Degree of spin polarisation near the Fermi level, density of states near the Fermi level and net spin moment per atom of crystals that contain iron

The table below lists degree of spin polarisation near the Fermi level, density of states near the Fermi level and net spin moment per atom for 12 crystals that contain iron, calculated with PBE in SIESTA. All structures had first been relaxed using PBEsol.

<table>
<tr><th>crystal</th><th>structure</th><th>degree of spin polarisation (%)</th><th>DOS within 0.2 eV of the Fermi level (states/eV per atom)</th><th>net moment per atom (μB)</th></tr>
<tr><td>CrFeB2</td><td>Pmc2_1</td><td>3</td><td>0.71</td><td>0.5</td></tr>
<tr><td>LiTlFe2</td><td>P6_3/mmc</td><td>56</td><td>0.79</td><td>1.2</td></tr>
<tr><td>Fe4N</td><td>Pm-3m</td><td>43</td><td>1.07</td><td>1.9</td></tr>
<tr><td>Fe3CoNiPt</td><td>P4mm</td><td>64</td><td>0.89</td><td>1.8</td></tr>
<tr><td>Fe3Pd2</td><td>I4/mmm</td><td>62</td><td>0.72</td><td>1.8</td></tr>
<tr><td>FeRuBi2O6</td><td>R3</td><td>24</td><td>0.58</td><td>0.5</td></tr>
<tr><td>Fe3Co2Ni</td><td>P-3m1</td><td>75</td><td>1.20</td><td>2.1</td></tr>
<tr><td>La2VFeO6</td><td>P4/mmm</td><td>9</td><td>0.45</td><td>0.4</td></tr>
<tr><td>Fe3Ni2</td><td>P4/mmm</td><td>27</td><td>0.64</td><td>1.8</td></tr>
<tr><td>LaFeGe</td><td>P-62m</td><td>19</td><td>0.80</td><td>0.8</td></tr>
<tr><td>MnFeP2</td><td>Pmn2_1</td><td>56</td><td>0.60</td><td>0.2</td></tr>
<tr><td>FeNi</td><td>Fmmm</td><td>59</td><td>0.83</td><td>1.6</td></tr>
</table>

Broadly, a higher density of states near the Fermi level comes with a larger net spin moment per atom in this table, although the pattern is not strict. The tendency does not hold for LaFeGe and Fe3Ni2. Although LaFeGe has the higher density of states near the Fermi level, 0.80 states/eV per atom compared with 0.64 states/eV per atom, its net spin moment per atom of 0.8 μB is smaller than the 1.8 μB of Fe3Ni2.

It should be kept in mind that calculations like these do not show which of the crystals can be made. Some have so far been described only on paper.